**Crystals that contain zirconium and their calculated formation energies**

We calculated the formation energies of 7 crystals that contain zirconium using rev-vdW-DF2 as implemented in Quantum ESPRESSO, and the results are collected in the following table. The mean atomic mass is not a calculated result but follows directly from the chemical formula. Some of these crystals exist only on paper, and calculations of this kind cannot show whether all of them can be made.

```json
[
  {"crystal": "ZrSnTe4", "structure": "P2/m", "mean atomic mass (u)": 120.1, "formation energy (eV/atom)": -0.48},
  {"crystal": "ZrSn3S8", "structure": "Pm", "mean atomic mass (u)": 58.7, "formation energy (eV/atom)": -0.77},
  {"crystal": "ZrPt2Se6", "structure": "P-3m1", "mean atomic mass (u)": 106.1, "formation energy (eV/atom)": -0.70},
  {"crystal": "ZrMo2SnS8", "structure": "P2", "mean atomic mass (u)": 54.9, "formation energy (eV/atom)": -0.83},
  {"crystal": "ZrPtSe2S2", "structure": "P-3m1", "mean atomic mass (u)": 84.7, "formation energy (eV/atom)": -1.04},
  {"crystal": "ZrHf4Se10", "structure": "C2/m", "mean atomic mass (u)": 106.3, "formation energy (eV/atom)": -1.39},
  {"crystal": "ZrSn4Se2S8", "structure": "P3m1", "mean atomic mass (u)": 65.4, "formation energy (eV/atom)": -0.70}
]
```

Among the crystals in the table, ZrSnTe4 has the highest formation energy (−0.48 eV/atom), whereas ZrHf4Se10 has the lowest (−1.39 eV/atom). In this set of crystals, knowing the formation energy gives little indication of the mean atomic mass. A mean formation energy of −0.69 eV/atom is found for the 4 crystals that contain tin, against −1.04 eV/atom for the remaining crystals.